Elastic constant C12, mean nearest-neighbour distance and elastic constant C11 for a set of crystals of three elements

Values of elastic constant C12, mean nearest-neighbour distance and elastic constant C11 for 19 crystals of three elements are given below. They were calculated with MACE 0.3.16 at the MACE-MPA-0 level. Mean atomic mass comes from the chemical formula, not from the calculations.

| crystal | structure | C12 (GPa) | mean nearest-neighbour distance (Å) | C11 (GPa) | mean atomic mass (u) |
|---|---|---|---|---|---|
| AlInBi2 | P-4m2 | 19.6 | 2.831 | 51.8 | 140 |
| Cr3Co3Bi2 | P-6m2 | 39.9 | 2.470 | 52.2 | 94 |
| Li6SeC | P-6m2 | 48.6 | 2.232 | 69.1 | 17 |
| AuPd2Sn | P-6m2 | 74.5 | 2.745 | 83.0 | 132 |
| TiSnS | P3m1 | 33.9 | 2.582 | 98.0 | 66 |
| NbAlMo2 | Heusler | 156.4 | 2.764 | 157.4 | 78 |
| Fe2SnPb | P-6m2 | 81.9 | 2.693 | 158.0 | 109 |
| In2Ni3Ag | P-6m2 | 79.1 | 2.612 | 166.4 | 86 |
| ZrMnF6 | Fm-3m | 36.8 | 2.056 | 173.8 | 33 |
| AlNiCu2 | P3m1 | 109.0 | 2.490 | 189.3 | 53 |
| FeCo2Pd2 | I4/mmm | 104.8 | 2.515 | 205.2 | 77 |
| BaSiO3 | cubic perovskite | 157.0 | 2.081 | 226.0 | 43 |
| ZrHfO4 | I-4m2 | 104.0 | 2.089 | 279.0 | 56 |
| Ti2AsC | R-3m | 114.0 | 2.280 | 289.3 | 46 |
| Si5GeC4 | I-4m2 | 45.5 | 1.951 | 330.5 | 26 |
| Sc4GaN5 | I4/m | 118.8 | 2.211 | 355.7 | 32 |
| CaNbO3 | cubic perovskite | 99.1 | 2.186 | 376.2 | 36 |
| Hf5CrN6 | P4/mmm | 210.4 | 2.179 | 419.7 | 86 |
| NiAgRu6 | P-6m2 | 194.4 | 2.660 | 438.7 | 97 |

NiAgRu6 has the highest elastic constant C11 in the table, at 438.7 GPa. AlInBi2 has the lowest, at 51.8 GPa. Where the elastic constant C12 is higher, the elastic constant C11 is mostly higher too. NbAlMo2 and Si5GeC4 go against this tendency. NbAlMo2 has the higher elastic constant C12 of the two (156.4 GPa against 45.5 GPa). Yet its elastic constant C11 is lower: 157.4 GPa against 330.5 GPa. BaSiO3 is another exception. It has the higher elastic constant C12 (157.0 GPa against 99.1 GPa for CaNbO3), but its elastic constant C11 is lower: 226.0 GPa against 376.2 GPa. Splitting the table, the 3 crystals that contain tin average 113.0 GPa in elastic constant C11. The others average 236.3 GPa.